# Results for films with (10-10) faces: band gap, ionisation energy and electron affinity

For 6 films with (10-10) faces, the band gap, ionisation energy and electron affinity were calculated with r2SCAN using VASP, and the results are given below. These calculations start from structures relaxed with another method, PBE.

```json
[
  {"crystal": "AlIn2P3(10-10)", "crystal structure": "P-3m1", "film": "6.6 Å", "band gap (eV)": 0.31, "ionisation energy (eV)": 4.48, "electron affinity (eV)": 4.17},
  {"crystal": "MgS(10-10)", "crystal structure": "P6_3mc", "film": "3.5 Å", "band gap (eV)": 1.53, "ionisation energy (eV)": 4.90, "electron affinity (eV)": 3.37},
  {"crystal": "ZnO(10-10)", "crystal structure": "wurtzite", "film": "5.7 Å", "band gap (eV)": 1.67, "ionisation energy (eV)": 6.06, "electron affinity (eV)": 4.39},
  {"crystal": "Li3Al2GaO6(10-10)", "crystal structure": "P31m", "film": "13.9 Å", "band gap (eV)": 2.34, "ionisation energy (eV)": 6.16, "electron affinity (eV)": 3.81},
  {"crystal": "AlN(10-10)", "crystal structure": "wurtzite", "film": "8.1 Å", "band gap (eV)": 3.02, "ionisation energy (eV)": 5.84, "electron affinity (eV)": 2.83},
  {"crystal": "MgTe(10-10)", "crystal structure": "wurtzite", "film": "8.0 Å", "band gap (eV)": 3.04, "ionisation energy (eV)": 6.12, "electron affinity (eV)": 3.08}
]
```

The ionisation energy ranges from 4.48 eV for AlIn2P3(10-10) to 6.16 eV for Li3Al2GaO6(10-10). The ionisation energy generally follows the band gap: a larger band gap mostly comes with a higher ionisation energy. Against this tendency, AlN(10-10) combines a larger band gap than ZnO(10-10) (3.02 eV against 1.67 eV) with an ionisation energy that is lower (5.84 eV against 6.06 eV).